**Computed degree of spin polarisation near the Fermi level and Fermi velocity for a set of elemental crystals**

For 6 elemental crystals, the degree of spin polarisation near the Fermi level and Fermi velocity given below were obtained from LAK calculations performed with VASP. These calculations were performed on structures relaxed earlier with PBEsol.

| crystal | structure | degree of spin polarisation (%) | mean Fermi velocity (×10⁵ m/s) |
|---|---|---|---|
| Co | fcc | 58.57 | 5.95 |
| Fe | bcc | 65.48 | 5.18 |
| Co | bcc | 69.87 | 5.58 |
| Ni | bcc | 72.06 | 4.36 |
| Ni | hcp | 76.41 | 3.44 |
| Ni | fcc | 77.32 | 3.85 |

Among the crystals considered, Ni (fcc) has the highest degree of spin polarisation near the Fermi level (77.32 %) and Co (fcc) the lowest (58.57 %). As a rule, though not without exceptions, crystals whose degree of spin polarisation near the Fermi level is higher have a lower Fermi velocity. Not all crystals follow this pattern. The degree of spin polarisation near the Fermi level is higher for Co (bcc) (69.87 %) than for Fe (65.48 %), whereas the Fermi velocity of Co (bcc) (5.58 ×10⁵ m/s) is higher than that of Fe (5.18 ×10⁵ m/s). For the 3 crystals that contain nickel, the mean degree of spin polarisation near the Fermi level amounts to 75.26 %. The remaining crystals average 64.64 %.